The table lists the distance to the site's neighbours, gap between filled and empty levels and change in volume per atom of 7 nickel-doped crystals that contain sulfur. All values were calculated with r2SCAN+rVV10 in the unnamed code.

```
crystal	crystal structure	defect	mean distance to neighbours (Å)	gap between filled and empty levels (eV)	change in volume (%)
SnS2	CdI2 type	Ni-doped, cell of 27 atoms	2.325	1.00	-2.171
CuInS2	I-42d	Ni-doped, cell of 40 atoms	2.249	0.00	-2.076
HfS2	CdI2 type	Ni-doped, cell of 27 atoms	2.342	0.54	-1.622
Cu2ZnSnS4	I-4	Ni-doped, cell of 32 atoms	2.241	0.00	-0.998
PbS	rock salt	Ni-doped, cell of 32 atoms	2.924	0.32	-0.873
Sb2S3	Pnma	Ni-doped, cell of 40 atoms	2.307	0.35	-0.853
Cu3AsS4	Pmn2_1	Ni-doped, cell of 32 atoms	2.176	0.00	-0.490
```

Crystals with a larger gap between filled and empty levels mostly have a larger distance to the site's neighbours as well. The tendency does not hold for Ni-doped SnS2 and Ni-doped PbS. Although the gap between filled and empty levels of Ni-doped SnS2 is larger (1.00 eV against 0.32 eV), its distance to the site's neighbours is smaller (2.325 Å against 2.924 Å). For the 3 crystals that contain copper, the mean gap between filled and empty levels is 0.00 eV, against 0.55 eV for the rest.